### Calculated Fermi velocity and density of states near the Fermi level for crystals that contain aluminium

This table covers 9 crystals that contain aluminium. Their Fermi velocity and density of states near the Fermi level come from revTPSS calculations run in VASP. All calculations use structures previously relaxed with PBE. No calculation enters the mean atomic mass, which the formula alone fixes.

\begin{tabular}{lrrr}
\hline
crystal & mean atomic mass (u) & mean Fermi velocity (×10⁵ m/s) & DOS within 0.2 eV of the Fermi level (states/eV per atom) \\
\hline
TaAl3 (I4/mmm) & 65 & 3.60 & 0.165 \\
Al2PtIr (P4/mmm) & 110 & 8.76 & 0.236 \\
Al2CoPt (P4/mmm) & 77 & 7.12 & 0.311 \\
AlCoCu2 (P2/m) & 53 & 3.92 & 0.543 \\
AlFe2Co (P4/mmm) & 49 & 2.53 & 0.744 \\
TiAlIr (P3m1) & 89 & 2.58 & 1.033 \\
TiAlCo (P3m1) & 45 & 1.44 & 1.074 \\
ZrAl (CsCl type) & 59 & 3.50 & 1.102 \\
TiNbAlRu (F-43m) & 67 & 2.48 & 1.300 \\
\hline
\end{tabular}

- In most pairs, the crystal with the higher density of states near the Fermi level has the lower Fermi velocity.
- Compare Al2CoPt with TaAl3: the density of states near the Fermi level is 0.311 states/eV per atom against 0.165 states/eV per atom, while the Fermi velocity is 7.12 ×10⁵ m/s against 3.60 ×10⁵ m/s, so Al2CoPt has the higher Fermi velocity despite the higher density of states near the Fermi level.
- Of the crystals listed, 3 contain titanium. Their mean density of states near the Fermi level is 1.136 states/eV per atom, while that of the others is 0.517 states/eV per atom.